# Volume per atom, heat capacity at 300 K and Grüneisen parameter computed for a set of crystals that contain phosphorus

What follows are 6 crystals that contain phosphorus with their volume per atom, heat capacity at 300 K and Grüneisen parameter. Every value comes from our own PBEsol calculations in VASP 6.6.1.

\begin{tabular}{lrrrr}
\hline
crystal & structure & volume per atom (Å³) & isobaric heat capacity at 300 K (J/(K·mol of atoms)) & Grüneisen parameter at 300 K \\
\hline
Al4AsP3 & P3m1 & 21.06 & 21.07 & 0.419 \\
Al2InAs2P & I-4m2 & 23.64 & 22.33 & 0.537 \\
Be2GeSnP4 & I-4 & 18.38 & 20.12 & 0.618 \\
GaAlP2 & R3m & 20.29 & 21.38 & 0.635 \\
In2PN & R3m & 20.15 & 21.79 & 0.765 \\
Y2SbP & P4/mmm & 25.43 & 24.19 & 1.707 \\
\hline
\end{tabular}

There is a rough trend in the table: a larger volume per atom mostly comes with a higher heat capacity at 300 K. An exception to watch for is Al4AsP3. Its volume per atom of 21.06 Å³ is above the 20.15 Å³ of In2PN, and still its heat capacity at 300 K (21.07 J/(K·mol of atoms)) is lower than that of In2PN (21.79 J/(K·mol of atoms)). The largest volume per atom belongs to Y2SbP, with 25.43 Å³, and the smallest volume per atom to Be2GeSnP4, with 18.38 Å³.